Computed values of mean nearest-neighbour distance and density of states near the Fermi level for films with (110) faces

Listed in the table are the mean nearest-neighbour distance and density of states near the Fermi level of 10 films with (110) faces, computed with PBE using the VASP 6.6.1 code.

| crystal | crystal structure | film | mean nearest-neighbour distance (Å) | DOS within 0.2 eV of the Fermi level (states/eV per atom) |
|---|---|---|---|---|
| Pd(110) | – | 8 Å, Pd at the surface | 2.712 | 2.431 |
| ZrPtSi2(110) | Pmn2_1 | 10.0 Å | 2.512 | 0.469 |
| Pt(110) | fcc | 5.6 Å | 2.691 | 1.978 |
| TiNbRu2(110) | P4/mmm | 6.6 Å | 2.653 | 0.770 |
| IrMo(110) | Pmma | 10.6 Å | 2.637 | 0.897 |
| MgNiBi(110) | half-Heusler | 8.9 Å | 2.625 | 0.686 |
| InP(110) | rock salt | 3.9 Å | 2.547 | 0.269 |
| MnO(110) | rock salt | 7.9 Å | 2.125 | 0.471 |
| AlNiCu(110) | half-Heusler | 7.9 Å | 2.368 | 0.555 |
| NbC(110) | zinc blende | 8.6 Å | 2.043 | 0.401 |

Pd(110) stands out with the highest density of states near the Fermi level in the table (2.431 states/eV per atom), while the lowest density of states near the Fermi level belongs to InP(110) (0.269 states/eV per atom). As a rule, though not without exceptions, the crystals whose density of states near the Fermi level is higher also have a larger mean nearest-neighbour distance. Not every pair follows this pattern. Compare MnO(110) and InP(110): MnO(110) has the higher density of states near the Fermi level, 0.471 states/eV per atom to 0.269 states/eV per atom, and still its mean nearest-neighbour distance, 2.125 Å, is smaller than the 2.547 Å of InP(110).